For 19 crystals of space group Pm that contain nitrogen the calculated effective electron mass and volume per atom are given below. The calculations used PBEsol and were run in VASP.

| crystal | electron mass (mₑ) | volume per atom (Å³) |
|---|---|---|
| ScAl3Ga4N8 | 0.25 | 11.4 |
| Al3Ga2In3N8 | 0.17 | 12.4 |
| HfSi5N8 | 0.91 | 11.4 |
| Sc2AlGa3N6 | 0.24 | 9.9 |
| NaLi3ScNbN4 | 0.46 | 11.1 |
| Nb3Al3N8 | 1.06 | 13.2 |
| HfGeSn4N8 | 0.17 | 15.8 |
| BaCdC2S2N2Cl2 | 0.71 | 22.2 |
| AlIn3N4 | 0.07 | 14.1 |
| Y2GaAsN4 | 2.59 | 15.1 |
| La8Te3Se3N4 | 0.69 | 26.0 |
| Zr3Si3N8 | 0.91 | 13.3 |
| Si3GeSn2N8 | 0.33 | 12.5 |
| SiSn5N8 | 0.16 | 15.2 |
| ZrSi5N8 | 1.08 | 11.5 |
| SiGe3Sn2N8 | 0.23 | 13.2 |
| ScGa2BN4 | 0.28 | 10.6 |
| Hf2Si2GeSnN8 | 0.36 | 13.6 |
| SiGe5N8 | 0.29 | 12.0 |

Of all entries, La8Te3Se3N4 shows the largest volume per atom (26.0 Å³) and Sc2AlGa3N6 the smallest (9.9 Å³). Across these crystals, the effective electron mass does not follow the volume per atom in any obvious way.

Among the 4 crystals that contain scandium, the mean volume per atom is 10.8 Å³, compared with 14.8 Å³ for the remaining ones. Y2GaAsN4 and SiSn5N8 have nearly the same volume per atom (15.1 Å³ and 15.2 Å³), but their effective electron masses differ clearly, 2.59 mₑ against 0.16 mₑ.